**Computed density and Poisson's ratio of crystals of space group C2/m that contain germanium**

Calculated density and Poisson's ratio of 11 crystals of space group C2/m that contain germanium are collected in the table. All values were obtained with MACE-MPA-0 in MACE.

```
crystal      density (g/cm³)  Poisson's ratio
VW2Ge6                10.338            0.183
GeSnBi4Te8             7.385            0.395
SrScFe4Ge4             6.532            0.279
Ge3PbTe2Se2            6.478            0.247
Ge3Sn2Te5              6.215            0.253
SiGeSn2O8              6.059            0.264
Zr3GeO8                5.303            0.298
Ge4TeSeS2              5.189            0.277
Ge5Se3S2               5.078            0.283
Mg6ZnGeSe8             4.518            0.245
Si5Ge                  2.808            0.261
```

The Poisson's ratio spans from 0.183 for VW2Ge6 to 0.395 for GeSnBi4Te8. Ordering the crystals by Poisson's ratio does not produce a recognizable trend in the density. The 3 crystals that contain tin have a mean Poisson's ratio of 0.304, compared with 0.259 for the others. SiGeSn2O8 and Si5Ge have nearly the same Poisson's ratio (0.264 and 0.261) but clearly different values of the density (6.059 g/cm³ and 2.808 g/cm³).